Values of net spin moments per atom for crystals of space group P6/mmm

Below are 11 crystals of space group P6/mmm with their net spin moments per atom. The values come from calculations with r2SCAN, run in VASP. The mean atomic mass is fixed by the formula. It is not an output of the calculations.

\begin{tabular}{lrr}
\hline
crystal & net moment per atom (μB) & mean atomic mass (u) \\
\hline
LaNi5 & 0.29 & 72 \\
CoCu2Ag & 0.50 & 73 \\
ZrFe6Ge6 & 1.11 & 66 \\
ScFe5 & 1.95 & 54 \\
LuNi5 & 0.32 & 78 \\
MgMn6Sn6 & 1.57 & 82 \\
MgMn6Ge6 & 1.07 & 61 \\
CoAgRu2 & 1.63 & 92 \\
ScFe3B2 & 0.78 & 39 \\
LuCo4B & 0.76 & 70 \\
FeGe & 1.15 & 64 \\
\hline
\end{tabular}

Sorting these crystals by net spin moment per atom gives no clear order in mean atomic mass. At 1.95 μB, the net spin moment per atom of ScFe5 is the largest here. The net spin moment per atom of LaNi5, 0.29 μB, is the smallest.